**Calculated values of mean nearest-neighbour distance and Poisson's ratio for crystals of space group Cmmm that contain tungsten**

We calculated the mean nearest-neighbour distance and Poisson's ratio of 6 crystals of space group Cmmm that contain tungsten with PBE, using GPAW 26.7.0, and collect the results in the table below.

\begin{tabular}{lrr}
\hline
crystal & mean nearest-neighbour distance (Å) & Poisson's ratio \\
\hline
VWSi2Ge2 & 2.617 & 0.182 \\
ReW & 2.715 & 0.315 \\
TaW & 2.790 & 0.358 \\
HfW & 2.870 & 0.347 \\
NbW & 2.797 & 0.349 \\
WMo & 2.739 & 0.296 \\
\hline
\end{tabular}

A higher Poisson's ratio is, for most of the crystals, accompanied by a larger mean nearest-neighbour distance. For TaW and HfW the trend is reversed: TaW has the higher Poisson's ratio of the two (0.358 against 0.347), while its mean nearest-neighbour distance is smaller (2.790 Å against 2.870 Å). The largest mean nearest-neighbour distance in the table belongs to HfW (2.870 Å) and the smallest mean nearest-neighbour distance to VWSi2Ge2 (2.617 Å).